## Films with (001) faces: density of states near the Fermi level and work function

What follows is a table of 12 films with (001) faces together with their density of states near the Fermi level and work function. The values are not measured but calculated, using PBE as implemented in CP2K.

| crystal | crystal structure | film | DOS within 0.2 eV of the Fermi level (states/eV per atom) | work function (eV) |
|---|---|---|---|---|
| HfC(001) | rock salt | 20.9 Å | 0.1 | 4.3 |
| LaSb(001) | rock salt | 19.4 Å | 0.1 | 4.0 |
| ZrHfC2(001) | – | 9 Å, Hf at the surface | 0.2 | 4.0 |
| Ni2RuSi6(001) | Immm | 17.5 Å | 0.4 | 4.9 |
| Al6Co(001) | – | 13 Å, Al at the surface | 0.4 | 4.2 |
| SnP(001) | rock salt | 16.8 Å | 0.5 | 4.5 |
| TiAl5Co(001) | – | 13 Å, Ti at the surface | 0.6 | 3.3 |
| Ta2W7(001) | – | 14 Å, Ta at the surface | 0.9 | 4.1 |
| RhSe2(001) | Pa-3 | 6.1 Å | 1.0 | 4.8 |
| Ti2Nb5(001) | – | 12 Å, Ti at the surface | 1.3 | 3.2 |
| Au2Pd3(001) | – | 10 Å, Au at the surface | 1.3 | 5.3 |
| Nb2Au5(001) | – | 12 Å, Nb at the surface | 1.4 | 4.4 |

No clear connection between the density of states near the Fermi level and the work function can be made out in this table.